The values below were calculated, not measured. They cover volume per atom and formation energy for 13 crystals that contain cobalt and were obtained with LDA in GPAW 26.7.0.

| crystal | structure | volume per atom (Å³) | formation energy (eV/atom) |
|---|---|---|---|
| Ba2FeCoO6 | Fm-3m | 11.42 | -2.11 |
| Ti3Co3Si2Ge | P-62m | 12.53 | -0.81 |
| CoAsS | P2_13 | 13.57 | -0.67 |
| Co3NiSi8 | Pm-3m | 12.37 | -0.60 |
| HfCo2Si | P4/mmm | 12.22 | -0.56 |
| TiCo6Si2Ge4 | P-6m2 | 11.85 | -0.51 |
| ZrCo6Ge6 | P6/mmm | 12.47 | -0.46 |
| Co4B3 | C2/c | 7.86 | -0.37 |
| TaCo6W | Fm-3m | 11.09 | -0.26 |
| CoNi3Sn8 | P4/mmm | 18.91 | -0.23 |
| MnZn3Be3Co | P-4m2 | 10.21 | -0.02 |
| CoBi | NiAs type | 17.44 | 0.10 |
| CoRu | CsCl type | 11.71 | 0.37 |

No clear relation between formation energy and volume per atom was found in this table.